## The change in volume per atom, density of states near the Fermi level and distance to the site's neighbours of point defects in crystals that contain calcium

The change in volume per atom, density of states near the Fermi level and distance to the site's neighbours of 8 point defects in crystals that contain calcium are given in the table below. None of these values is measured: each was calculated with PBE in CP2K.

| crystal | crystal structure | defect | change in volume (%) | DOS within 0.4 eV of the Fermi level (states/eV per atom) | mean distance to neighbours (Å) |
|---|---|---|---|---|---|
| CaZn2Sb2 | P-3m1 | Ag-doped, cell of 30 atoms | -1.44 | 0.14 | 3.12 |
| SrCaCu2O4 | I4/mmm | 25% Au | 3.81 | 0.18 | 2.07 |
| CaCuP | P6_3/mmc | 25% Cd | 7.28 | 0.25 | 2.54 |
| CaAl2 | cubic Laves | Ga-doped, cell of 24 atoms | -0.14 | 0.50 | 2.85 |
| CaPd2Ge2 | I4/mmm | 25% Ga | -0.25 | 0.52 | 2.55 |
| CaZnCd | Ima2 | 12.5% Au | -1.17 | 0.55 | 3.09 |
| CaFe2As2 | I4/mmm | 25% Ru | 3.03 | 0.63 | 2.41 |
| Ca2LiMg | Heusler | Ag-doped, cell of 32 atoms | -1.36 | 0.83 | 3.34 |

Of the crystals in the table, CaCuP with 25% Cd has the largest change in volume per atom (7.28 %) and Ag-doped CaZn2Sb2 has the smallest change in volume per atom (-1.44 %). There is a general tendency for the change in volume per atom to be smaller where the distance to the site's neighbours is larger.

One exception concerns CaCuP with 25% Cd and SrCaCu2O4 with 25% Au. The distance to the site's neighbours is larger for CaCuP with 25% Cd (2.54 Å) than for SrCaCu2O4 with 25% Au (2.07 Å), while the change in volume per atom of CaCuP with 25% Cd, at 7.28 %, is larger than that of SrCaCu2O4 with 25% Au, at 3.81 %. With nearly equal distance to the site's neighbours, 2.54 Å for CaCuP with 25% Cd and 2.55 Å for CaPd2Ge2 with 25% Ga, the two crystals still have a clearly different change in volume per atom, 7.28 % and -0.25 %.